### Comparing elastic constant C44, volume per atom and band gap across crystals of three elements

In this example we look at 7 crystals of three elements. For each of them the table gives the elastic constant C44, volume per atom and band gap, all calculated with AM05+U using VASP.

```
crystal         structure  C44 (GPa)  volume per atom (Å³)  band gap (eV)
YNiSb        half-Heusler         48                 20.07          0.000
LuNiSb       half-Heusler         57                 19.20          0.000
ScNiSb       half-Heusler         65                 17.82          0.000
Sr3NiO4             Pm-3m         54                 15.38          0.758
NbAg3S4             P-43m         10                 26.47          1.679
SrTiO3   cubic perovskite        111                 12.07          2.155
CaTiO3   cubic perovskite         96                 11.60          2.216
```

The volume per atom and the elastic constant C44 generally move in opposite directions here: where the volume per atom is larger, the elastic constant C44 is usually lower. The comparison of LuNiSb with Sr3NiO4 goes against the trend. Although LuNiSb has the larger volume per atom of the two, 19.20 Å³ rather than 15.38 Å³, its elastic constant C44 is higher: 57 GPa against 54 GPa. It can also help to split the table into groups. The 3 crystals that contain oxygen have a mean elastic constant C44 of 87 GPa, while the rest have a mean of 45 GPa. If we sort the table by elastic constant C44, SrTiO3 comes out on top with 111 GPa, and NbAg3S4 sits at the bottom with 10 GPa.